# Computed band gaps for crystals that contain tin

Listed here are band gaps for 10 crystals that contain tin. The values were obtained from calculations with B1WC in VASP. Before these calculations, the structures were relaxed with r2SCAN. No calculation is involved in the mean atomic mass, which is fixed by the formula.

\begin{tabular}{lrrr}
\hline
crystal & structure & mean atomic mass (u) & band gap (eV) \\
\hline
TiSnS4 & I-4 & 49 & 1.97 \\
BeAu2SnS4 & I-4 & 81 & 0.91 \\
Si9Sn & I-4 & 37 & 1.26 \\
BeAg2SnS4 & I-4 & 59 & 2.00 \\
SnS & Pnma & 75 & 1.52 \\
CdCu2SnSe4 & I-42m & 84 & 0.52 \\
HfSnS4 & I-4 & 71 & 2.54 \\
Li2BeSnS4 & I-4 & 34 & 3.61 \\
Sn6Te5Se & C2/m & 119 & 0.20 \\
Na2BeSnS4 & I-4 & 38 & 3.42 \\
\hline
\end{tabular}

Crystals with a larger band gap mostly have a lower mean atomic mass. One exception is given by HfSnS4 and Si9Sn, with values of band gap of 2.54 eV and 1.26 eV and values of mean atomic mass of 71 u and 37 u. Here the crystal with the larger band gap, HfSnS4, has the higher mean atomic mass. Among the listed crystals, 7 contain sulfur. Their mean band gap is 2.28 eV, compared with 0.66 eV for the rest. The largest band gap in the table is found for Li2BeSnS4 (3.61 eV), the smallest for Sn6Te5Se (0.20 eV).